Calculations with PET-OMat-S, run in UPET 0.3.1, provide the elastic constant C33 and shear modulus of the 13 crystals of four elements in the table below.

| crystal | structure | C33 (GPa) | shear modulus (GPa) |
|---|---|---|---|
| TaVMoP3 | P3m1 | 406.8 | 122 |
| Mn3Al2Co6Sb | P-3m1 | 357.5 | 100 |
| La2CrAlO6 | R-3 | 309.2 | 98 |
| Al6Co3PtRu2 | P4/mmm | 295.6 | 88 |
| Mg2CdCo3O6 | P3m1 | 259.9 | 70 |
| Ba2VBiO6 | P4/mmm | 223.9 | 70 |
| TiAlCoNi | P4mm | 209.7 | 58 |
| Mn2CoPdSb2 | R3m | 163.4 | 39 |
| ScInPN | P3m1 | 130.2 | 29 |
| CrAlInCu | P4mm | 128.3 | 48 |
| MgCu2SiS4 | I-42m | 93.8 | 30 |
| Cd5HgSeS5 | P31m | 83.3 | 16 |
| LiNd2AgBi4 | P-4m2 | 53.5 | 25 |

The lowest elastic constant C33 belongs to LiNd2AgBi4 (53.5 GPa), the highest elastic constant C33 to TaVMoP3 (406.8 GPa). When we move to crystals whose elastic constant C33 is higher, the shear modulus mostly becomes higher too. Mn2CoPdSb2 runs against this tendency: its elastic constant C33 is higher than that of CrAlInCu (163.4 GPa against 128.3 GPa), yet its shear modulus is lower (39 GPa against 48 GPa). Some of these crystals exist only on paper, and calculations like these cannot show whether all of them can be made.